Computed density and volume per atom for selected crystals that contain lanthanum

The table below listed the density and volume per atom of 13 crystals that contain lanthanum, all calculated with SevenNet-l3i5+D3(BJ) in SevenNet.

| crystal | structure | density (g/cm³) | volume per atom (Å³) |
|---|---|---|---|
| Na2La2SbCl5 | I4/mmm | 3.14 | 32.95 |
| LaAlO3 | P3m1 | 5.34 | 13.31 |
| LaAlO3 | R-3c | 6.51 | 10.91 |
| La2O3 | Ia-3 | 5.95 | 18.20 |
| LaBiSe2O | P4/nmm | 7.08 | 24.49 |
| NaLaS2 | I4_1/amd | 3.83 | 24.48 |
| LaYMgO4 | Aem2 | 5.73 | 13.08 |
| LaAl2BiO6 | P4_2/mcm | 7.64 | 10.83 |
| Na2La2Zr3O10 | I4/mmm | 5.00 | 14.80 |
| Cs2NaLaCl6 | Fm-3m | 3.22 | 33.04 |
| Cs2NaLaBr5Cl | I4mm | 3.82 | 37.47 |
| La4ZnAs4O | P-43m | 6.30 | 24.70 |
| LaAl2BiO6 | I-42m | 7.64 | 10.82 |

A useful comparison was that of NaLaS2 with Cs2NaLaBr5Cl. Their densities of 3.83 g/cm³ and 3.82 g/cm³ were almost equal, while their volumes per atom of 24.48 Å³ and 37.47 Å³ were not. As a rule, though not without exceptions, the crystals with the higher density were those with the smaller volume per atom. Comparing LaBiSe2O with LaAlO3 (P3m1) gave a counterexample. The density of LaBiSe2O, 7.08 g/cm³, was higher than that of LaAlO3 (P3m1), 5.34 g/cm³, whereas its volume per atom, 24.49 Å³, was larger than the 13.31 Å³ found for LaAlO3 (P3m1). Despite having the larger volume per atom, LaBiSe2O was the denser crystal. Its atoms averaged 104.37 u, while those of LaAlO3 (P3m1) averaged 42.78 u. Density is the mean atomic mass divided by the volume per atom, and here the mass ratio exceeded the volume ratio. Taking only the 9 crystals that contain oxygen, we obtained a mean density of 6.35 g/cm³, compared with 3.50 g/cm³ for all others.